The table below lists the volume per atom and Fermi velocity of 10 crystals that contain gallium, all calculated with LDA in GPAW 26.7.0.

```
crystal  structure  volume per atom (Å³)  mean Fermi velocity (×10⁵ m/s)
GaTe     rock salt                  23.7                           11.85
GaSb     rock salt                  22.5                           11.84
GaSb     CsCl type                  21.6                           12.79
GaS      NiAs type                  17.2                            8.54
GaP      NiAs type                  16.5                            7.80
HfGaNi2    Heusler                  13.1                            3.68
LiGa2Rh    Heusler                  13.1                            8.47
GaNiPd2       Pmm2                  13.1                            2.80
ScGaNi2    Heusler                  12.8                            4.86
TiGaFe2    Heusler                  11.6                            2.00
```

On the whole, Fermi velocity and volume per atom rise together here. Where the Fermi velocity is higher, the volume per atom is usually larger as well. ScGaNi2 and GaNiPd2 go against the trend. The Fermi velocity is higher for ScGaNi2 (4.86 ×10⁵ m/s versus 2.80 ×10⁵ m/s), but the volume per atom of ScGaNi2 (12.8 Å³) is smaller than that of GaNiPd2 (13.1 Å³).